The table below lists the calculated bulk modulus and transverse speed of sound of 15 crystals that contain arsenic, obtained with PET-MAD-S 1.6 in UPET.

```json
[
  {"crystal": "GaIn2As3 (P3m1)", "bulk modulus (GPa)": 57, "transverse speed of sound (km/s)": 2.30},
  {"crystal": "Al3GaSb2As2 (Cmm2)", "bulk modulus (GPa)": 58, "transverse speed of sound (km/s)": 2.77},
  {"crystal": "Li2Be2SbAs (P-6m2)", "bulk modulus (GPa)": 47, "transverse speed of sound (km/s)": 2.85},
  {"crystal": "TaWMo2As4 (Pmm2)", "bulk modulus (GPa)": 179, "transverse speed of sound (km/s)": 3.25},
  {"crystal": "GaAs (zinc blende)", "bulk modulus (GPa)": 63, "transverse speed of sound (km/s)": 2.78},
  {"crystal": "AlB2As3 (I-4m2)", "bulk modulus (GPa)": 99, "transverse speed of sound (km/s)": 4.11},
  {"crystal": "GaIn2As3 (I-4m2)", "bulk modulus (GPa)": 57, "transverse speed of sound (km/s)": 2.34},
  {"crystal": "LuAgAs4O12 (P-1)", "bulk modulus (GPa)": 43, "transverse speed of sound (km/s)": 2.31},
  {"crystal": "Al3GaSb3As (Cm)", "bulk modulus (GPa)": 54, "transverse speed of sound (km/s)": 2.60},
  {"crystal": "Ac4AsPH4Br2 (C2/m)", "bulk modulus (GPa)": 43, "transverse speed of sound (km/s)": 2.19},
  {"crystal": "AlGaIn4As6 (Cm)", "bulk modulus (GPa)": 59, "transverse speed of sound (km/s)": 2.38},
  {"crystal": "GaIn4As5 (I-4)", "bulk modulus (GPa)": 56, "transverse speed of sound (km/s)": 2.25},
  {"crystal": "Ca12AsP3N4 (Pm)", "bulk modulus (GPa)": 64, "transverse speed of sound (km/s)": 3.88},
  {"crystal": "Al5InAs6 (Pm)", "bulk modulus (GPa)": 65, "transverse speed of sound (km/s)": 3.00},
  {"crystal": "AlGa3Sb2As2 (Pmm2)", "bulk modulus (GPa)": 57, "transverse speed of sound (km/s)": 2.63}
]
```

If the rows are compared pairwise, the one with the higher bulk modulus usually also has the higher transverse speed of sound. AlGaIn4As6 runs against this trend. Its bulk modulus is higher than that of Li2Be2SbAs (59 GPa against 47 GPa), yet its transverse speed of sound is lower (2.38 km/s against 2.85 km/s). Another exception appears with GaIn2As3 (P3m1) and Al3GaSb3As: GaIn2As3 (P3m1) has the higher bulk modulus (57 GPa against 54 GPa), yet its transverse speed of sound is lower than that of Al3GaSb3As (2.30 km/s against 2.60 km/s).